## Crystals that contain titanium: maximum atomic spin moment, density, formation energy and mean nearest-neighbour distance

Listed here are 8 crystals that contain titanium with their maximum atomic spin moment, density, formation energy and mean nearest-neighbour distance, calculated at the PBE level using VASP.

```json
[
  {"crystal": "Ti7Al4Cu3", "structure": "P4mm", "max. spin moment of an atom (μB)": 0.362, "density (g/cm³)": 4.9, "formation energy (eV/atom)": -0.27, "mean nearest-neighbour distance (Å)": 2.756},
  {"crystal": "TiAlIn4As5P", "structure": "Cm", "max. spin moment of an atom (μB)": 0.759, "density (g/cm³)": 4.8, "formation energy (eV/atom)": -0.25, "mean nearest-neighbour distance (Å)": 2.563},
  {"crystal": "TiNbAl2Co4", "structure": "P4/mmm", "max. spin moment of an atom (μB)": 0.829, "density (g/cm³)": 7.0, "formation energy (eV/atom)": -0.53, "mean nearest-neighbour distance (Å)": 2.550},
  {"crystal": "TiAl2Co2", "structure": "I4/mmm", "max. spin moment of an atom (μB)": 1.328, "density (g/cm³)": 5.4, "formation energy (eV/atom)": -0.33, "mean nearest-neighbour distance (Å)": 2.530},
  {"crystal": "GdTiSO2", "structure": "P4/mmm", "max. spin moment of an atom (μB)": 6.588, "density (g/cm³)": 6.0, "formation energy (eV/atom)": -2.44, "mean nearest-neighbour distance (Å)": 2.215},
  {"crystal": "HfTiTa2O8", "structure": "Cmmm", "max. spin moment of an atom (μB)": 0.717, "density (g/cm³)": 8.3, "formation energy (eV/atom)": -2.95, "mean nearest-neighbour distance (Å)": 2.035},
  {"crystal": "Hf2TiTaO8", "structure": "P-4m2", "max. spin moment of an atom (μB)": 0.553, "density (g/cm³)": 9.1, "formation energy (eV/atom)": -3.08, "mean nearest-neighbour distance (Å)": 2.022},
  {"crystal": "TiFeO3", "structure": "R3m", "max. spin moment of an atom (μB)": 3.433, "density (g/cm³)": 3.6, "formation energy (eV/atom)": -1.78, "mean nearest-neighbour distance (Å)": 1.841}
]
```

Crystals with a higher formation energy mostly have a lower density. The tendency does not hold for Ti7Al4Cu3 and TiFeO3. The formation energy is −0.27 eV/atom for Ti7Al4Cu3 and −1.78 eV/atom for TiFeO3, so it is higher for Ti7Al4Cu3, whereas the density of Ti7Al4Cu3 (4.9 g/cm³) is higher than that of TiFeO3 (3.6 g/cm³). At 9.1 g/cm³, the density of Hf2TiTaO8 is the highest in the set. The lowest density belongs to TiFeO3, with 3.6 g/cm³.